The table gives gap between filled and empty levels and maximum atomic spin moment for 8 selenium-doped crystals, calculated with HSE06@PBE in GPAW. Geometries come from an earlier relaxation with PBEsol.

```
crystal   crystal structure                                                               defect  gap between filled and empty levels (eV)  max. spin moment of an atom (μB)
CsI3                   Pnma                                           Se-doped, cell of 32 atoms                                       0.9                              0.15
NaClO3               P2_1/m                                           Se-doped, cell of 30 atoms                                       1.7                              0.16
YClO                 P4/nmm  Se-doped, −1.5% biaxial strain in the (001) plane, cell of 24 atoms                                       1.1                              0.30
Rb2ICl               P4/mmm                                           Se-doped, cell of 32 atoms                                       1.6                              0.31
Cs2PdBr4             P4/mmm                                           Se-doped, cell of 28 atoms                                       1.4                              0.33
CsBrF4                 Immm                                           Se-doped, cell of 24 atoms                                       2.6                              0.34
CaBr2                  Pnnm                                           Se-doped, cell of 24 atoms                                       2.0                              0.35
MgF2               P4_2/mnm    Se-doped, −1% biaxial strain in the (001) plane, cell of 24 atoms                                       1.8                              0.37
```

On the whole, the maximum atomic spin moment is larger where the gap between filled and empty levels is larger. Not every pair follows the tendency. Se-doped NaClO3 has a larger gap between filled and empty levels than Se-doped Cs2PdBr4 (1.7 eV and 1.4 eV), but its maximum atomic spin moment is smaller (0.16 μB and 0.33 μB). Mean gap between filled and empty levels: 2.0 eV for the 3 crystals that contain bromine, 1.4 eV for the rest. Of the crystals listed, Se-doped CsBrF4 has the largest gap between filled and empty levels (2.6 eV). The smallest belongs to Se-doped CsI3 (0.9 eV).